**A table of elastic constant C11 and elastic constant C12 for crystals that contain barium**

The table below lists the elastic constant C11 and elastic constant C12 of 14 crystals that contain barium. All values were calculated with MACE-MPA-0 in MACE.

\begin{tabular}{lrrr}
\hline
crystal & structure & C11 (GPa) & C12 (GPa) \\
\hline
Ba3Sb & Fm-3m & 0.9 & 20 \\
Ba3C & P6\_3/mcm & 19.4 & 7 \\
BaMgPCl & P4/nmm & 52.9 & 64 \\
Ba4TeSe3 & Pm-3m & 78.7 & 14 \\
Ba2ScNbSe6 & Fm-3m & 80.0 & 31 \\
Ba2ZrTiSe6 & Fm-3m & 88.2 & 36 \\
BaSrVSnO6 & P3m1 & 92.2 & 35 \\
Ba2LiReO6 & Fm-3m & 107.1 & 65 \\
BaNb2O6 & P-31m & 182.4 & 98 \\
BaSrPb2O6 & Fm-3m & 203.5 & 54 \\
Ba2AlOsO6 & Fm-3m & 219.9 & 122 \\
BaYAu2O5 & P4/mmm & 232.1 & 106 \\
BaSrGe2O6 & P4/mmm & 258.1 & 113 \\
Ba3ZrHf2O9 & P4/mmm & 296.3 & 86 \\
\hline
\end{tabular}

Among these crystals, the elastic constant C11 is highest for Ba3ZrHf2O9, where it reaches 296.3 GPa. It is lowest for Ba3Sb, at 0.9 GPa. There is a tendency in the table: where the elastic constant C11 is higher, the elastic constant C12 is usually higher as well. It is a tendency, not a strict law, so some crystals may not follow it. One exception is given by BaSrVSnO6 and BaMgPCl, with values of elastic constant C11 of 92.2 GPa and 52.9 GPa and values of elastic constant C12 of 35 GPa and 64 GPa. Here the crystal with the higher elastic constant C11, BaSrVSnO6, has the lower elastic constant C12. A second exception appears when we compare Ba3ZrHf2O9 with Ba2AlOsO6. The elastic constant C11 of Ba3ZrHf2O9 is 296.3 GPa, against 219.9 GPa for Ba2AlOsO6, yet its elastic constant C12 of 86 GPa is lower than the 122 GPa of Ba2AlOsO6. We can split the table into two groups. The 8 crystals that contain oxygen have an average elastic constant C11 of 199.0 GPa, and the other crystals average 53.4 GPa.